The table lists the Poisson's ratio and elastic constant C12 of 10 crystals that contain germanium, calculated with SevenNet-0 in SevenNet 0.13.0.

```
crystal         structure  Poisson's ratio  C12 (GPa)
GeTe            rock salt            0.248          4
Si9Ge                 R3m            0.284         61
Fe6Ge2B             P-62m            0.352        130
ZnCdSiGeO6             R3            0.332        134
Ti3Co3Si2Ge         P-62m            0.363        140
ThRu2Ge2           I4/mmm            0.398        112
CoSiGe       half-Heusler            0.439        127
TiReGe              P-62m            0.412        198
Ca3GeN              Pm-3m            0.216         28
Co8Si3Ge5              R3            0.338        125
```

In most cases, a higher elastic constant C12 goes with a higher Poisson's ratio. ZnCdSiGeO6 and ThRu2Ge2 run against this tendency: ZnCdSiGeO6 has the higher elastic constant C12 (134 GPa against 112 GPa), yet its Poisson's ratio is lower (0.332 against 0.398). Likewise, Ti3Co3Si2Ge has a higher elastic constant C12 than CoSiGe (140 GPa and 127 GPa, respectively), while the Poisson's ratio of Ti3Co3Si2Ge (0.363) is lower than that of CoSiGe (0.439).